This data set lists the mean nearest-neighbour distance, formation energy and maximum zone-centre phonon frequency without LO shift of 9 crystals of space group P-6m2 that contain gold. All values were calculated with PET-OMat-S in UPET 0.3.1.

| crystal | mean nearest-neighbour distance (Å) | formation energy (eV/atom) | max. phonon at Γ, no LO shift (cm⁻¹) |
|---|---|---|---|
| Au6TeC | 2.476 | 0.75 | 507 |
| Al6CoAu | 2.485 | -0.17 | 387 |
| Cu2AuSn | 2.575 | 0.05 | 232 |
| AlAgAu4 | 2.714 | -0.15 | 192 |
| Cu3Au3Sn2 | 2.759 | 0.00 | 186 |
| InCuAu | 2.665 | -0.01 | 170 |
| AgAuSn2 | 2.857 | -0.10 | 163 |
| Ga2Ag3Au3 | 2.894 | -0.07 | 154 |
| AgAu2Bi | 2.809 | 0.05 | 153 |

- At 0.75 eV/atom, the formation energy of Au6TeC is the highest in the table, whereas that of Al6CoAu, at -0.17 eV/atom, is the lowest.
- Across these entries, formation energy does not follow mean nearest-neighbour distance in any obvious way.
- Au6TeC (2.476 Å) and Al6CoAu (2.485 Å) are almost matched in mean nearest-neighbour distance, yet their formation energy differs noticeably, at 0.75 eV/atom and -0.17 eV/atom respectively.